### Computed surface energy, band gap and mean nearest-neighbour distance for films with (111) faces

Calculated with r2SCAN in VASP 6.6.1, the surface energy, band gap and mean nearest-neighbour distance of 13 films with (111) faces are collected in the table below.

| crystal | crystal structure | film | surface energy (J/m²) | band gap (eV) | mean nearest-neighbour distance (Å) |
|---|---|---|---|---|---|
| Cr(111) | bcc | 11.4 Å | 3.783 | 0.0 | 2.3241 |
| Ni2Si(111) | antifluorite | 15.2 Å | 1.535 | 0.0 | 2.2588 |
| TiAl3(111) | Cu3Au type | 4.6 Å | 1.379 | 0.0 | 2.7214 |
| Cu3Au(111) | Cu3Au type | 6.4 Å | 1.322 | 0.0 | 2.5854 |
| Pd3Sn(111) | Cu3Au type | 9.2 Å | 1.279 | 0.0 | 2.7939 |
| LuGa3(111) | Cu3Au type | 4.8 Å | 1.046 | 0.0 | 2.6709 |
| Cu2O(111) | Pn-3m | 9.7 Å | 0.971 | 0.7 | 1.8390 |
| CaCl2(111) | fluorite | 15.3 Å | 0.209 | 5.6 | 2.9021 |
| Rb2S(111) | antifluorite | 9.0 Å | 0.176 | 2.2 | 3.3649 |
| Cs2SnCl6(111) | Fm-3m | 6.0 Å | 0.085 | 3.5 | 2.7105 |
| Cs2TeCl6(111) | Fm-3m | 6.0 Å | 0.080 | 3.1 | 2.7896 |
| Rb2PtI6(111) | Fm-3m | 19.3 Å | 0.073 | 0.8 | 2.9677 |
| Cs2ZrI6(111) | Fm-3m | 13.3 Å | 0.061 | 2.2 | 3.1394 |

Crystals with a higher surface energy mostly have a smaller mean nearest-neighbour distance. An exception is TiAl3(111) against Cu2O(111): TiAl3(111) has the higher surface energy of the two (1.379 J/m² against 0.971 J/m²), yet its mean nearest-neighbour distance of 2.7214 Å is larger than that of Cu2O(111) (1.8390 Å). Of all entries, Rb2S(111) shows the largest mean nearest-neighbour distance and Cu2O(111) the smallest, with 3.3649 Å and 1.8390 Å respectively.